## Maximum shift of a host atom and defect formation energy for a set of point defects in crystals that contain carbon

Here we collect calculated maximum shift of a host atom and defect formation energy for 10 point defects in crystals that contain carbon. The calculations used SevenNet-l3i5 and were run in SevenNet 0.13.0.

| crystal | crystal structure | defect | max. shift of a host atom (Å) | defect formation energy (eV) |
|---|---|---|---|---|
| ZrHfCN | P4/mmm | N vacancy, cell of 31 atoms | 0.06 | 3.447 |
| NbW2C2N | P3m1 | W vacancy (next to 3 C and 3 N), cell of 23 atoms | 0.22 | 2.809 |
| NbVCN | P3m1 | Nb vacancy, −1.5% biaxial strain in the (0001) plane, cell of 35 atoms | 0.08 | 2.003 |
| WSiC2 | P3m1 | C vacancy (next to 4 W), cell of 31 atoms | 0.25 | −0.470 |
| ZrTa2C3 | P2/m | Ta vacancy (site 3 of 3), cell of 23 atoms | 0.08 | 5.405 |
| GeC | P6_3mc | Ge-on-C antisite (site 1 of 2), cell of 32 atoms | 0.38 | 1.194 |
| C | P6_3/mmc | F interstitial, cell of 73 atoms | 0.53 | 9.107 |
| SiSn3C4 | P-43m | C vacancy, cell of 31 atoms | 0.40 | 0.023 |
| Si5SnC6 | P3m1 | C interstitial, cell of 37 atoms | 0.61 | 3.049 |
| Re2C | P6_3/mmc | C interstitial, cell of 25 atoms | 0.20 | 2.544 |

The defect formation energy and the maximum shift of a host atom do not appear to be related in any clear way for these crystals. The mean defect formation energy is 0.867 eV for the 3 crystals that contain silicon and 3.787 eV for all others. Each defect is neutral, and its energy is taken relative to the pure elements with which atoms are exchanged.